### Single layers: band gap and electron affinity

Let us work through a set of 8 single layers. Their band gap and electron affinity were calculated with CP2K at the LDA level and are listed below. Keep in mind that the geometries come from an earlier relaxation with PBE+D3(BJ).

```
crystal,band gap (eV),electron affinity (eV)
SnO,2.942,2.736
YCl3,4.759,3.828
ZnCd3Se4,1.947,4.222
Bi4Sb2Te9,0.794,4.551
P,0.679,4.557
AgSO3F,2.134,4.925
ZrBrN,1.567,5.149
NiBr2,0.597,5.457
```

Reading down the band gap column, YCl3 has the largest value at 4.759 eV, and NiBr2 has the smallest at 0.597 eV. As a rule, a larger electron affinity tends to come with a smaller band gap in this table, though not in every case. Compare AgSO3F and Bi4Sb2Te9. AgSO3F has the larger electron affinity, 4.925 eV against 4.551 eV. But its band gap, 2.134 eV, is larger than the 0.794 eV of Bi4Sb2Te9.